**Calculated mean nearest-neighbour distance and density of crystals that contain silicon**

Values of mean nearest-neighbour distance and density for 10 crystals that contain silicon are given below. They were calculated with VASP 6.6.1 at the PBE level. The mean atomic mass needs no calculation. It is fixed by the formula.

```
crystal      structure  mean nearest-neighbour distance (Å)  density (g/cm³)  mean atomic mass (u)
HfTi3Si8          C222                                2.556              5.1                 45.56
PtSi         NiAs type                                2.537             11.5                111.58
Ti3Ta3Si2B        P31m                                2.521              9.2                 83.71
TaSiGe2           P3m1                                2.456              6.3                 88.57
CoNi2SiGe5        Imm2                                2.425              6.9                 63.06
Si5Ge3              Cm                                2.397              3.4                 44.79
Si7Sn             Amm2                                2.395              3.0                 39.41
SiGe2Sn3C2        Cmm2                                2.182              5.6                 69.19
Si5Ge2SnC4        Pmm2                                2.067              4.3                 37.70
Zr2Si6Ge3C5       P3m1                                2.061              4.4                 39.31
```

For PtSi the density is 11.5 g/cm³, the highest value here. For Si7Sn it is 3.0 g/cm³, the lowest value. In most cases, the crystal with the higher mean atomic mass also has the higher density.

Compare Si5Ge3 with Zr2Si6Ge3C5. The mean atomic mass is 44.79 u for Si5Ge3 and 39.31 u for Zr2Si6Ge3C5. The density is 3.4 g/cm³ for Si5Ge3 and 4.4 g/cm³ for Zr2Si6Ge3C5, so Si5Ge3 has the lower density despite its higher mean atomic mass. The volume per atom of Si5Ge3 is 21.64 Å³, against 14.79 Å³ for Zr2Si6Ge3C5. This explains why Si5Ge3 is less dense despite its heavier atoms. Density is mean atomic mass over volume per atom. The same happens for Si7Sn and Si5Ge2SnC4. Of the two, Si7Sn has the higher mean atomic mass (39.41 u vs. 37.70 u). Its density is still lower (3.0 g/cm³ vs. 4.3 g/cm³). Si7Sn is less dense than Si5Ge2SnC4 even though its atoms are heavier. This is because its atoms take up more room, at 22.13 Å³ per atom against 14.52 Å³. The 3 crystals that contain tin have a mean density of 4.3 g/cm³. The others have a mean of 6.7 g/cm³.